What the table holds is the mean nearest-neighbour distance and surface energy of 12 films that contain copper, and every value comes from a PET-MAD-S 1.6 calculation run in UPET.

\begin{tabular}{lrrrr}
\hline
crystal & crystal structure & film & mean nearest-neighbour distance (Å) & surface energy (J/m²) \\
\hline
LaCu2Sn2(100) & P4/nmm & 9.0 Å & 2.704 & 0.99 \\
CuAu(110) & P4/mmm & 8.0 Å & 2.660 & 1.32 \\
SrCaCu2Sb2(11-20) & P-3m1 & 4.5 Å & 2.647 & 0.87 \\
Al2Cu(001) & Immm & 12.4 Å & 2.644 & 1.16 \\
ZrTaCu(100) & I4mm & 4.3 Å & 2.640 & 2.14 \\
Cu2AgPt(110) & Pmm2 & 8.8 Å & 2.593 & 1.33 \\
Al2CuAg(100) & Imm2 & 7.3 Å & 2.583 & 1.17 \\
Cu3Sn(0001) & P6\_3/mmc & 4.2 Å & 2.567 & 1.08 \\
Cu2Sb(100) & P4/nmm & 9.9 Å & 2.545 & 0.93 \\
Al4CuPt(100) & I422 & 12.2 Å & 2.509 & 1.59 \\
KCuS2(100) & Cmcm & 13.5 Å & 2.440 & 0.23 \\
CuAgO(100) & P4\_322 & 13.2 Å & 1.908 & 0.89 \\
\hline
\end{tabular}

As for mean nearest-neighbour distance and surface energy, I can't see a clear link between them in these numbers. Nothing in the table has a mean nearest-neighbour distance above that of LaCu2Sn2(100), 2.704 Å, or below that of CuAgO(100), 1.908 Å.